The following table contains the maximum shift of a host atom and defect formation energy of 8 point defects in crystals that contain tellurium. All values are calculated, using PET-MAD-S 1.6 in UPET 0.3.1.

```
crystal   crystal structure                                            defect  max. shift of a host atom (Å)  defect formation energy (eV)
GaIn2Te3              P-3m1                 In interstitial, cell of 25 atoms                          3.203                          1.26
HfSnTe4                Imma                      Hf vacancy, cell of 23 atoms                          1.887                          4.00
Ge4Te3S                  Cm                  H interstitial, cell of 33 atoms                          0.625                          0.84
ZrTe                WC type               Te-on-Zr antisite, cell of 36 atoms                          0.463                          1.74
Cd2TeS                  R3m  Te-on-S antisite (site 1 of 2), cell of 32 atoms                          0.325                          0.43
CuTe2                  Pa-3                      Te vacancy, cell of 23 atoms                          0.211                          0.83
Ti5Te4                 I4/m                      Te vacancy, cell of 26 atoms                          0.146                          1.98
SrGa2Te4               Cccm                      Sr vacancy, cell of 27 atoms                          0.067                          5.68
```

The highest defect formation energy in the table belongs to the Sr vacancy in SrGa2Te4, at 5.68 eV. The lowest belongs to the Te-on-S antisite in Cd2TeS, at 0.43 eV. Within this set, the maximum shift of a host atom shows no evident dependence on the defect formation energy.